## Point defects in crystals that contain fluorine compared by gap between filled and empty levels and maximum atomic spin moment

For 8 point defects in crystals that contain fluorine we give the gap between filled and empty levels and maximum atomic spin moment. All values were computed with PW91 using GPAW. The crystal structures had previously been relaxed with PBEsol.

| crystal | crystal structure | defect | gap between filled and empty levels (eV) | max. spin moment of an atom (μB) |
|---|---|---|---|---|
| FeOF | Pmn2_1 | Fe vacancy, cell of 23 atoms | 0.000 | 3.339 |
| Li3MnO2F2 | Cmmm | Pt-doped, cell of 32 atoms | 0.360 | 3.443 |
| Mg3FeF8 | Cmmm | F vacancy (site 3 of 3), cell of 23 atoms | 0.028 | 3.488 |
| BaIF | P4/nmm | 25% O | 0.000 | 0.283 |
| Sr3CaHF7 | Amm2 | F vacancy (site 4 of 5), cell of 23 atoms | 0.627 | 0.031 |
| Ba3CdF8 | Pm | Ba vacancy (site 1 of 3), cell of 23 atoms | 0.000 | 0.300 |
| PH4F | P6_3mc | Se-doped, cell of 36 atoms | 0.000 | 0.368 |
| NaInF4 | R-3m | Cd-doped, cell of 24 atoms | 0.162 | 0.171 |

With almost equal maximum atomic spin moments, 3.443 μB for Pt-doped Li3MnO2F2 and 3.488 μB for the F vacancy in Mg3FeF8, the two still differ clearly in gap between filled and empty levels (0.360 eV, 0.028 eV). The maximum atomic spin moment and the gap between filled and empty levels appear unrelated for these crystals.